Volume per atom, formation energy and minimum direct gap for crystals of space group Pmm2

Calculated values of volume per atom, formation energy and minimum direct gap follow for 13 crystals of space group Pmm2. Method: PBEsol. Program: Quantum ESPRESSO.

| crystal | volume per atom (Å³) | formation energy (eV/atom) | minimum direct gap (eV) |
|---|---|---|---|
| BaSrHfTiO6 | 13.273 | -3.348 | 2.6 |
| CsRb5Au2Ge8 | 32.612 | -0.263 | 1.0 |
| Ba2In2O5 | 16.624 | -2.049 | 1.4 |
| SrTiSeO2 | 17.380 | -2.426 | 1.2 |
| AlInSbP | 26.927 | -0.180 | 0.3 |
| TiGeSeO2 | 15.546 | -1.550 | 0.6 |
| LiZr2BiSe6 | 28.346 | -0.834 | 0.9 |
| Sc7GaN8 | 13.826 | -1.565 | 2.3 |
| KCuAgI3 | 32.236 | -0.729 | 1.5 |
| ZrHfSi2O8 | 11.181 | -2.737 | 3.1 |
| Hf3GeO8 | 10.803 | -3.039 | 2.1 |
| ZrTiPb2O6 | 13.583 | -2.468 | 2.3 |
| LiZr2BiO6 | 13.977 | -2.606 | 2.7 |

At the top of the range in formation energy stands AlInSbP, with -0.180 eV/atom. At the bottom stands BaSrHfTiO6, with -3.348 eV/atom. Crystals with a higher formation energy mostly have a larger volume per atom as well. AlInSbP and KCuAgI3 are an exception. The formation energy of AlInSbP, -0.180 eV/atom, exceeds that of KCuAgI3, -0.729 eV/atom, yet the volume per atom of AlInSbP is smaller: 26.927 Å³ against 32.236 Å³. A further exception is TiGeSeO2 against SrTiSeO2. Its formation energy is higher, -1.550 eV/atom to -2.426 eV/atom, but its volume per atom, 15.546 Å³, is smaller than the 17.380 Å³ of SrTiSeO2. Taking the 8 crystals that contain oxygen, the formation energy averages -2.528 eV/atom, against -0.714 eV/atom for the remainder.